This covers 8 point defects in crystals that contain germanium. For each one the table gives maximum shift of a host atom and outward shift of the neighbours, calculated with Tersoff in LAMMPS 22 Jul 2025.

| crystal | crystal structure | defect | max. shift of a host atom (Å) | mean outward shift of neighbours (Å) |
|---|---|---|---|---|
| Si3Ge | R3m | Ge vacancy, +1.5% biaxial strain in the (0001) plane, cell of 27 atoms | 0.242 | 0.2 |
| Ge | R-3m | Ge vacancy, +1.6% biaxial strain in the (111) plane, cell of 31 atoms | 0.231 | 0.2 |
| SiGe4 | I-4m2 | Ge vacancy (site 1 of 5), cell of 49 atoms | 0.208 | 0.2 |
| SiGe3 | C2/m | Si vacancy, +1% biaxial strain in the (11-20) plane, cell of 31 atoms | 0.143 | 0.1 |
| SiGe7 | R3m | Ge vacancy (site 4 of 7), cell of 31 atoms | 0.111 | 0.1 |
| SiGe | Pm | Si-on-Ge antisite (site 3 of 4), cell of 32 atoms | 0.040 | 0.0 |
| Si5Ge2 | R-3m | Ge-on-Si antisite (site 2 of 5), cell of 42 atoms | 0.037 | 0.0 |
| Si3Ge7 | R3m | Ge-on-Si antisite (site 3 of 3), cell of 40 atoms | 0.036 | 0.0 |

There is a rough trend. A larger maximum shift of a host atom mostly comes with a larger outward shift of the neighbours. The maximum shift of a host atom ranges from 0.036 Å for the Ge-on-Si antisite in Si3Ge7 to 0.242 Å for the Ge vacancy in Si3Ge.